The unnamed code was used to compute the bulk modulus and lattice parameter a of 7 crystals with the rock-salt structure that contain arsenic with PBEsol. The table collects the results.

| crystal | bulk modulus (GPa) | a (Å) |
|---|---|---|
| LaAs | 71 | 6.1101 |
| InAs | 72 | 5.6502 |
| GdAs | 78 | 5.8026 |
| YAs | 83 | 5.7486 |
| GaAs | 83 | 5.3029 |
| AlAs | 88 | 5.2451 |
| ScAs | 93 | 5.4105 |

In most cases, the crystal with the higher bulk modulus has the smaller lattice parameter a. The tendency does not hold for GdAs and InAs. With 78 GPa against 72 GPa, GdAs has the higher bulk modulus, but with 5.8026 Å against 5.6502 Å, its lattice parameter a is larger. The bulk modulus drops steadily in the series ScAs 93 GPa, YAs 83 GPa, LaAs 71 GPa. Each step replaces one element with the next one down the same group. ScAs has the highest bulk modulus in the table, at 93 GPa. LaAs has the lowest, at 71 GPa.